**Calculated elastic constant C44 and elastic constant C12 of crystals that contain strontium**

For 9 crystals that contain strontium, we calculated the elastic constant C44 and elastic constant C12 with SevenNet-0, using SevenNet 0.13.0, and the results are collected in the table below.

```
crystal,structure,C44 (GPa),C12 (GPa)
SrMnAgAs2,I-4m2,9.3,41
SrGeTeSe6,P312,5.5,42
SrCaCo2O4,I4/mmm,33.6,61
SrHfO3,cubic perovskite,80.2,83
BaSrZr2O6,Fm-3m,76.0,83
BaSr2Hf3O9,P4/mmm,82.0,87
Sr2TaFeO6,P4/mmm,70.5,88
Sr3Ru2SnO9,P4/mmm,59.2,95
SrCaGe2O6,P4/mmm,121.5,109
```

Of all the entries, SrCaGe2O6 reaches the highest elastic constant C44, 121.5 GPa, whereas SrGeTeSe6 shows the lowest, 5.5 GPa. There is a broad tendency for the elastic constant C44 to be higher in crystals whose elastic constant C12 is higher. Compare Sr3Ru2SnO9 with SrHfO3. The elastic constant C12 is higher for Sr3Ru2SnO9 (95 GPa against 83 GPa), but the elastic constant C44 of Sr3Ru2SnO9 is lower (59.2 GPa against 80.2 GPa).